# Calculated values: formation energy and mean nearest-neighbour distance of crystals that contain sodium

Below are 12 crystals that contain sodium with their formation energy and mean nearest-neighbour distance. The values come from calculations with SevenNet-0, run in SevenNet.

| crystal | formation energy (eV/atom) | mean nearest-neighbour distance (Å) |
|---|---|---|
| NaLaZr2O6 (Pmm2) | -3.1303 | 2.15 |
| RbNaBeF4 (P6_3) | -3.0083 | 1.85 |
| NaLiTa2O6 (R3) | -2.7008 | 2.00 |
| NaPF6 (R-3) | -2.6896 | 1.72 |
| BaNaHfBiO6 (P4_2/mmc) | -2.2562 | 2.25 |
| Na3Y3Se2S4 (P-1) | -1.8099 | 2.81 |
| NaHO (R3m) | -1.3168 | 1.41 |
| NaAgCl2 (P4/mmm) | -1.2077 | 2.79 |
| Na2Cu2TeO6 (C2/m) | -1.1398 | 2.03 |
| Na2CuAuO4 (Amm2) | -0.8809 | 2.01 |
| Na2PdH4 (I4/mmm) | -0.2937 | 1.90 |
| NaMnFeAs2 (Cmme) | -0.2719 | 2.52 |

Of these crystals, NaMnFeAs2 has the highest formation energy, at -0.2719 eV/atom. NaLaZr2O6 has the lowest formation energy, at -3.1303 eV/atom. The mean nearest-neighbour distance does not follow the formation energy in any clear way.

Calculations of this kind do not show whether all of these crystals can be made. Some exist only on paper.